# Crystals that contain oxygen: band gap and maximum atomic spin moment

For this exercise we computed the band gap and maximum atomic spin moment of 6 crystals that contain oxygen with LDA+U, using GPAW with local orbitals, and collected the results in the following table. All calculations start from structures that were relaxed with PBE in a previous step. The mean atomic mass is included for comparison. It follows from the formula rather than from any calculation.

| crystal | structure | mean atomic mass (u) | band gap (eV) | max. spin moment of an atom (μB) |
|---|---|---|---|---|
| ScFeBi2O6 | R3 | 61.5 | 2.1 | 4.097 |
| InFeBi2O6 | R3 | 68.5 | 1.9 | 4.087 |
| GaFeBi2O6 | R3 | 64.0 | 1.9 | 4.080 |
| AlFeBi2O6 | R3 | 59.7 | 1.8 | 4.094 |
| MnBiO3 | R3m | 62.4 | 0.0 | 3.906 |
| RuBiO3 | R3m | 71.6 | 0.0 | 0.000 |

On the whole, the maximum atomic spin moment rises along with the band gap: where the band gap is larger, the maximum atomic spin moment is usually larger too. You can see an exception in GaFeBi2O6 and AlFeBi2O6: GaFeBi2O6 has the larger band gap of the two, 1.9 eV compared with 1.8 eV, and still its maximum atomic spin moment (4.080 μB) is smaller than that of AlFeBi2O6 (4.094 μB).